The following table gives calculated values for 19 crystals that contain lead: the density of states near the Fermi level and degree of spin polarisation near the Fermi level, obtained with SCAN in VASP. The geometry of each crystal was taken from a previous relaxation with PBEsol.

| crystal | DOS within 0.2 eV of the Fermi level (states/eV per atom) | degree of spin polarisation (%) |
|---|---|---|
| VPbO3 (cubic perovskite) | 0.303 | 99.7 |
| SrRu2PbO6 (Fm-3m) | 0.213 | 89.5 |
| VPb2SbO6 (Amm2) | 0.245 | 82.9 |
| ReWPb2O6 (Fm-3m) | 0.229 | 81.6 |
| GdV2PbO5 (P4/mmm) | 0.503 | 80.6 |
| LaV2PbO5 (P4/mmm) | 0.508 | 78.2 |
| VPb2SbO6 (Pmm2) | 0.149 | 68.7 |
| Ir2Pb2O5 (P4/mmm) | 0.466 | 48.0 |
| MnCdFePb (P4mm) | 0.481 | 36.1 |
| MnAlPb (P4/nmm) | 0.517 | 33.2 |
| SrMnPbBi (I4/mmm) | 0.683 | 29.6 |
| TaMnSi2Pb2 (C2/m) | 0.493 | 25.1 |
| HfMnSi2Pb2 (C2/m) | 0.500 | 24.2 |
| NbMnSi2Pb2 (C2/m) | 0.494 | 22.5 |
| TiMnSi2Pb2 (C2/m) | 0.524 | 20.2 |
| LaFe2PbO6 (R32) | 0.246 | 20.0 |
| HgOs4Pb (P-6m2) | 0.804 | 16.9 |
| HgRu4Pb (P-6m2) | 0.863 | 16.3 |
| CrSiPb (C2) | 0.561 | 1.2 |

On the whole, the density of states near the Fermi level and the degree of spin polarisation near the Fermi level move in opposite directions: where the density of states near the Fermi level is higher, the degree of spin polarisation near the Fermi level is mostly lower. The trend does not hold for LaV2PbO5 and LaFe2PbO6. Although LaV2PbO5 has the higher density of states near the Fermi level, 0.508 states/eV per atom compared with 0.246 states/eV per atom, its degree of spin polarisation near the Fermi level of 78.2 % is higher than that of LaFe2PbO6, 20.0 %.

The density of states near the Fermi level ranges from 0.149 states/eV per atom for VPb2SbO6 (Pmm2) to 0.863 states/eV per atom for HgRu4Pb. If we take only the 9 crystals that contain oxygen, the mean density of states near the Fermi level is 0.318 states/eV per atom. The crystals outside this group give a mean of 0.592 states/eV per atom.